Using VASP at the PBE level, we computed the band gap and lattice parameter a of 13 crystals of space group Pmmm that contain fluorine. The table collects these results.

```
crystal   band gap (eV)  a (Å)
HfMoO4F2          0.000  3.896
ZrTeO4F2          0.000  3.931
ZrWO4F2           0.000  3.911
MoSnO4F2          0.000  3.842
TiPb3F10          1.982  3.829
CsCdIF2           2.178  4.104
HfSn3F10          2.219  3.774
SnPb3F10          2.285  3.864
HfGe3F10          2.710  3.684
CsPbIF2           2.940  4.357
HfPb3F10          3.216  3.822
ZrPb3F10          3.221  3.842
Ba3HfF10          5.204  3.969
```

Of the crystals in the table, CsPbIF2 has the largest lattice parameter a, 4.357 Å, and HfGe3F10 has the smallest, 3.684 Å. In this table the lattice parameter a and the band gap show no clear relation to each other. Consider HfGe3F10 3.684 Å, HfSn3F10 3.774 Å, HfPb3F10 3.822 Å. Only one element changes, down a group, and the lattice parameter a goes up at every step.

These results do not establish that each crystal can be made. Some of the structures here exist only on paper.